Computed volume per atom and density, crystals that contain nitrogen

Calculated volume per atom and density for 8 crystals that contain nitrogen are tabulated here. Method: PET-OMAD-S, program: UPET. The mean atomic mass follows directly from the formula and is not a calculated value.

```
crystal   structure  mean atomic mass (u)  volume per atom (Å³)  density (g/cm³)
Nb4CN4         I4/m                 48.85                11.269             7.20
Ga3NO3       P6_3/m                 38.74                13.097             4.91
Ti8CN3         C222                 36.41                12.528             4.83
Hf5TiN6      P4/mmm                 85.36                11.084            12.79
HfNbN2         R-3m                 74.85                10.923            11.38
Zr3Sn3N8         R3                 52.99                15.340             5.74
NbVCN        P4/mmm                 42.47                 9.761             7.22
AlGa5N6          R3                 38.30                11.228             5.66
```

In most cases a higher density comes with a higher mean atomic mass. Not every pair follows this. For NbVCN the density is 7.22 g/cm³, for Zr3Sn3N8 it is 5.74 g/cm³, yet the mean atomic mass of NbVCN, at 42.47 u, is lower than the 52.99 u of Zr3Sn3N8. Zr3Sn3N8 is less dense than NbVCN despite heavier atoms. The cause is the volume per atom, 15.340 Å³ for Zr3Sn3N8 and 9.761 Å³ for NbVCN, as density depends only on mass and volume per atom.